# Calculated band gap, density, birefringence and volume per atom of crystals of three elements

For each of 13 crystals of three elements, the table shows the band gap, density, birefringence and volume per atom. These are calculated values (PBE, Quantum ESPRESSO). Densities from PBE usually come out slightly low, because its volumes are slightly larger than measured ones.

| crystal | structure | band gap (eV) | density (g/cm³) | birefringence, extraordinary less ordinary index | volume per atom (Å³) |
|---|---|---|---|---|---|
| Li2ClF | P4/mmm | 6.617 | 2.141 | -0.0348 | 13.25 |
| KHF2 | I4/mcm | 6.926 | 2.284 | -0.0253 | 14.19 |
| LiPF6 | R-3 | 7.619 | 2.656 | 0.0011 | 11.87 |
| Rb2PdCl6 | Fm-3m | 1.277 | 3.066 | 0.0000 | 29.49 |
| RbBF4 | P4/mbm | 5.973 | 3.699 | -0.0580 | 12.89 |
| Rb2TeI6 | Fm-3m | 1.303 | 4.154 | 0.0000 | 47.08 |
| Cs4I3Br | Im-3m | 3.753 | 4.216 | 0.0000 | 48.85 |
| CaPtF6 | R-3 | 2.539 | 4.442 | 0.0219 | 16.32 |
| ZnAl2O4 | spinel | 3.862 | 4.447 | 0.0000 | 9.78 |
| Mg2ZnO3 | P-3m1 | 2.962 | 4.587 | -0.0205 | 9.77 |
| Ga3AlN4 | P3m1 | 2.157 | 5.280 | 0.0359 | 11.49 |
| ZrSnO4 | I4_1/amd | 2.560 | 5.614 | 0.1950 | 13.50 |
| TaAlO4 | I-4m2 | 2.424 | 6.440 | 0.0095 | 11.69 |

By birefringence, ZrSnO4 comes out on top with 0.1950 and RbBF4 at the bottom with -0.0580. Crystals with a higher birefringence tend to have a higher density as well. LiPF6 and Mg2ZnO3 run the other way. The birefringence of LiPF6, at 0.0011, is higher than the -0.0205 of Mg2ZnO3, yet the density of LiPF6 is lower, at 2.656 g/cm³ against 4.587 g/cm³. The mean birefringence is 0.0460 among the 4 crystals that contain oxygen and -0.0066 among the others.